Films with (010) faces: band gap, electron affinity and ionisation energy

Using GPAW at the PBE0@PBE level, we obtain the band gap, electron affinity and ionisation energy for 6 films with (010) faces. The table below summarizes them. We take the crystal structures from relaxations carried out beforehand with LDA.

| crystal | crystal structure | film | band gap (eV) | electron affinity (eV) | ionisation energy (eV) |
|---|---|---|---|---|---|
| Ta2O5(010) | Cmmm | 19.4 Å | 3.48 | 3.7 | 7.183 |
| SnSiO4(010) | Cmmm | 6.4 Å | 4.31 | 4.9 | 9.222 |
| Al3Sb2As(010) | Imm2 | 19.0 Å | 1.75 | 3.8 | 5.584 |
| SrLiSb(010) | Pnma | 9.5 Å | 2.27 | 1.5 | 3.765 |
| Ga2S3(010) | Cc | 6.3 Å | 3.78 | 3.7 | 7.468 |
| ZrHfO4(010) | Pmmn | 7.1 Å | 6.14 | 1.1 | 7.265 |

ZrHfO4(010) shows the largest band gap in the table (6.14 eV), while Al3Sb2As(010) shows the smallest (1.75 eV). A higher ionisation energy tends to go with a larger band gap in this table. Compare SnSiO4(010) with ZrHfO4(010). The ionisation energy of SnSiO4(010) is higher (9.222 eV against 7.265 eV), while its band gap is smaller (4.31 eV against 6.14 eV). Ta2O5(010) and ZrHfO4(010) have nearly the same ionisation energy, 7.183 eV and 7.265 eV, yet their band gap differs clearly: 3.48 eV against 6.14 eV. Averaged over the 3 crystals that contain oxygen, the band gap is 4.64 eV. For the rest of the table it is 2.60 eV.